Densities of crystals with the cubic perovskite structure that contain oxygen

This entry collects densities of 16 crystals with the cubic perovskite structure that contain oxygen. We calculated everything with SevenNet-0, using SevenNet. The mean atomic mass doesn't depend on the calculations at all. It follows from the formula.

\begin{tabular}{lrr}
\hline
crystal & density (g/cm³) & mean atomic mass (u) \\
\hline
TiGeO3 & 4.795 & 33.70 \\
CsSbO3 & 6.828 & 60.53 \\
EuTiO3 & 6.751 & 49.56 \\
BaBiO3 & 7.539 & 78.86 \\
RbSbO3 & 6.196 & 51.05 \\
BaZrO3 & 5.963 & 55.31 \\
HgReO3 & 11.624 & 86.96 \\
NdCuO3 & 7.536 & 51.16 \\
LaAlO3 & 6.415 & 42.78 \\
ScGaO3 & 3.965 & 32.54 \\
CaRuO3 & 5.160 & 37.83 \\
NdGaO3 & 7.447 & 52.39 \\
LaCrO3 & 6.561 & 47.78 \\
InFeO3 & 6.376 & 43.73 \\
SrSnO3 & 6.071 & 50.87 \\
PbZrO3 & 7.716 & 69.28 \\
\hline
\end{tabular}

There is a general tendency for a higher density to come with a higher mean atomic mass. EuTiO3 and BaZrO3 don't fit this. The density of EuTiO3 is higher (6.751 g/cm³ vs. 5.963 g/cm³), but its mean atomic mass of 49.56 u is lower than the 55.31 u of BaZrO3. Why is BaZrO3 less dense than EuTiO3 when its atoms are heavier? They take up more space, 15.4 Å³ per atom against 12.2 Å³, and density is simply mean atomic mass divided by volume per atom. With density values of 7.539 g/cm³ and 7.536 g/cm³, BaBiO3 and NdCuO3 are almost level, yet their mean atomic masses differ clearly (78.86 u against 51.16 u). HgReO3 comes out with the highest density, 11.624 g/cm³. The lowest density belongs to ScGaO3, at 3.965 g/cm³.